So far, 7 crystals of space group P-43m have been calculated with PET-OMAD-S in UPET, and their linear thermal expansion coefficient at 300 K, shear modulus, Grüneisen parameter and longitudinal speed of sound are listed in the table.

```
crystal,linear thermal expansion at 300 K (×10⁻⁶/K),shear modulus (GPa),Grüneisen parameter at 300 K,longitudinal speed of sound (km/s)
Al4SbP3,3,37,0.459,6.4
MgZn3S4,6,28,0.671,5.5
Zn3BeS4,6,40,0.754,5.9
HfTi3Ni4Sn4,9,70,1.594,5.2
TaCu3Te4,13,19,0.810,2.8
Li4Al4SiGe3,13,46,1.154,6.3
Li4Zn4AsP3,16,50,1.308,5.7
```

In general, the shear modulus is higher where the Grüneisen parameter is larger, with some exceptions. For TaCu3Te4 and Al4SbP3, things go the other way: TaCu3Te4 leads in Grüneisen parameter with 0.810 against 0.459, but its shear modulus is lower, at 19 GPa compared with 37 GPa. The highest shear modulus in the table belongs to HfTi3Ni4Sn4, at 70 GPa, and the lowest to TaCu3Te4, at 19 GPa.